For 17 crystals that contain oxygen I calculated the volume per atom and band gap with SCAN, running the calculations in VASP. The results are in the table that follows.

\begin{tabular}{lrrr}
\hline
crystal & structure & volume per atom (Å³) & band gap (eV) \\
\hline
CoPtO2 & R-3m & 10.1 & 0.00 \\
TiGeO4 & Cmmm & 9.9 & 1.67 \\
Ba2LaNbO6 & P4/mmm & 16.7 & 0.00 \\
ScInO3 & Pna2\_1 & 11.8 & 3.26 \\
ZrAlAg2BO6 & R3m & 12.8 & 1.37 \\
ZrSnO3 & cubic perovskite & 14.2 & 2.08 \\
Sr4Sb2O & I4/mmm & 30.6 & 1.29 \\
MgCd3O4 & Amm2 & 15.7 & 0.66 \\
B2O3 & Cmc2\_1 & 7.4 & 9.29 \\
Hf2WMoO10 & Pm & 12.7 & 1.25 \\
Cu2O & Pn-3m & 12.7 & 0.82 \\
TiAl2PbO6 & P4/mmm & 9.9 & 0.63 \\
BaWMoPbO8 & I-4 & 15.6 & 3.80 \\
HfO2 & Pbcn & 11.9 & 5.28 \\
SnO2 & rutile & 12.0 & 1.66 \\
Li2Mg2Pb2O5 & P-3m1 & 11.7 & 0.34 \\
HfSn3O8 & P-42m & 11.2 & 2.44 \\
\hline
\end{tabular}

In this table I see no clear relation between the volume per atom and the band gap. The volume per atom of HfO2 (11.9 Å³) is close to that of Li2Mg2Pb2O5 (11.7 Å³). Their band gaps, however, differ clearly, at 5.28 eV and 0.34 eV.